# Calculated change in volume per atom and distance to the site's neighbours in point defects in crystals that contain gallium

This table covers 8 point defects in crystals that contain gallium. For each crystal it gives change in volume per atom and distance to the site's neighbours, as calculated with PET-MAD-S 1.6 in UPET.

```
crystal	crystal structure	defect	change in volume (%)	mean distance to neighbours (Å)
GaIn	CsCl type	Al-doped, cell of 32 atoms	-0.38	3.055
SrGaGeH	P3m1	Na-doped, cell of 36 atoms	-0.51	2.431
GaBi	zinc blende	12.5% Se	-1.02	2.710
Ga2In2Sb3As	R3m	Pb-doped, cell of 32 atoms	1.01	2.894
Ga5Pd	I4/mcm	Si-doped, cell of 24 atoms	-0.69	2.428
GaInN2	R3m	25% O	2.23	2.038
GaBiTeO6	P312	Al-doped, cell of 54 atoms	-0.53	1.917
AlGa2In5Sb8	Amm2	Si-doped, cell of 32 atoms	-0.16	2.646
```

At 2.23 %, GaInN2 with 25% O has the largest change in volume per atom in the table. At the other end stands GaBi with 12.5% Se, with -1.02 %. Sorting the table by the change in volume per atom does not bring the distances to the site's neighbours into any clear order. Split the table by whether the crystals contain indium. The 4 that do have a mean change in volume per atom of 0.68 %. The others have a mean of -0.69 %.